Below are 9 crystals that contain oxygen with their Poisson's ratio and maximum atomic spin moment. All values come from r2SCAN+rVV10 calculations run in VASP.

```
crystal	Poisson's ratio	max. spin moment of an atom (μB)
SrMnO3 (cubic perovskite)	0.2394	2.68
NiH2O2 (P-3m1)	0.2458	1.69
MnH2O2 (P-3m1)	0.2558	4.57
SrCrO3 (cubic perovskite)	0.2628	1.94
NiAs2O6 (P-31m)	0.2688	1.73
Ba2NiMoO6 (Fm-3m)	0.2745	1.68
NiSb2O6 (P-31m)	0.2921	1.73
NiO (rock salt)	0.3039	1.69
NiH2O2 (P3m1)	0.4191	1.66
```

At the two ends of the Poisson's ratio range are NiH2O2 (P3m1), with 0.4191, and SrMnO3, with 0.2394. Sorting by maximum atomic spin moment roughly reverses the order by Poisson's ratio: a larger maximum atomic spin moment mostly goes with a lower Poisson's ratio. The tendency does not hold for SrCrO3 and NiH2O2 (P-3m1). With a maximum atomic spin moment of 1.94 μB against 1.69 μB, SrCrO3 still has a Poisson's ratio of 0.2628, which is higher than the 0.2458 of NiH2O2 (P-3m1). Close in maximum atomic spin moment (1.69 μB against 1.66 μB), NiO and NiH2O2 (P3m1) still differ clearly in Poisson's ratio (0.3039 against 0.4191).